Computed mean nearest-neighbour distance and electron affinity of films that contain lithium

Each row holds one of 12 films that contain lithium. The columns give mean nearest-neighbour distance and electron affinity. The values come from calculations with r2SCAN in VASP.

```
crystal        crystal structure    film  mean nearest-neighbour distance (Å)  electron affinity (eV)
LiMgAs(110)         half-Heusler  11.0 Å                               2.6173                   2.876
CsLiS(11-20)            P6_3/mmc   4.3 Å                               2.6030                   1.023
Li2Se(111)          antifluorite  13.7 Å                               2.5685                   1.028
LiInSe2(010)              Pna2_1   8.4 Å                               2.5205                   3.941
LiGaSe2(110)               I-42d  10.4 Å                               2.3995                   3.449
Li2S(110)           antifluorite   8.1 Å                               2.3935                   1.442
CaLiN(010)                  Pnma   3.6 Å                               2.0291                   2.008
Li2O(111)           antifluorite   7.9 Å                               1.9680                   0.684
LiNbO3(11-20)                R3c  10.3 Å                               1.8763                   3.715
LiBC(11-20)             P6_3/mmc   8.2 Å                               1.7443                   3.173
LiSi2N3(110)              Cmc2_1   4.6 Å                               1.7207                   1.615
Li2CN2(100)               I4/mmm   5.5 Å                               1.5330                   1.141
```

No clear link between the electron affinity and the mean nearest-neighbour distance appears in these data. At 2.6173 Å, LiMgAs(110) has the largest mean nearest-neighbour distance in the table. At the other end stands Li2CN2(100), with 1.5330 Å.